### Computed values of mean nearest-neighbour distance and formation energy for crystals of three elements

This table presents the mean nearest-neighbour distance and formation energy of 13 crystals of three elements. The values were computed with SevenNet-0 using SevenNet. The mean atomic mass is obtained from the formula, not from the computational results.

```
crystal   structure  mean atomic mass (u)  mean nearest-neighbour distance (Å)  formation energy (eV/atom)
YPtBi      P4_2/mmc                 164.3                                2.951                     −0.8416
Fe2PdPt      I4/mmm                 103.3                                2.676                     −0.1648
YVRu2        P4/mmm                  85.5                                2.688                     −0.2857
HfTiCu3        P4mm                  83.4                                2.632                     −0.1363
ZrCdCu2     Heusler                  82.7                                2.775                     −0.1300
Ba2In2O5       Ima2                  64.9                                2.248                     −2.0955
Ag3SbO4       P-43n                  63.7                                2.103                     −0.6034
MnFe3Ni4     I4/mmm                  57.2                                2.523                     −0.0198
ZnCdO2         P3m1                  52.4                                2.052                     −1.2086
LiTaO3         Cmcm                  47.2                                1.922                     −2.6021
Sr3Zr2O7     I4/mmm                  46.4                                2.221                     −3.1509
ZnCuO2       P4/mmm                  40.2                                2.120                     −0.8806
SiTeO4         Cmmm                  36.6                                1.863                     −1.5478
```

At the upper end of the range of mean nearest-neighbour distances stands YPtBi with 2.951 Å, and at the lower end SiTeO4 with 1.863 Å. As a rule, those crystals whose mean atomic mass is higher also have a mean nearest-neighbour distance that is larger. Not every crystal fits. Fe2PdPt has a higher mean atomic mass than ZrCdCu2 (103.3 u against 82.7 u), but a smaller mean nearest-neighbour distance (2.676 Å against 2.775 Å).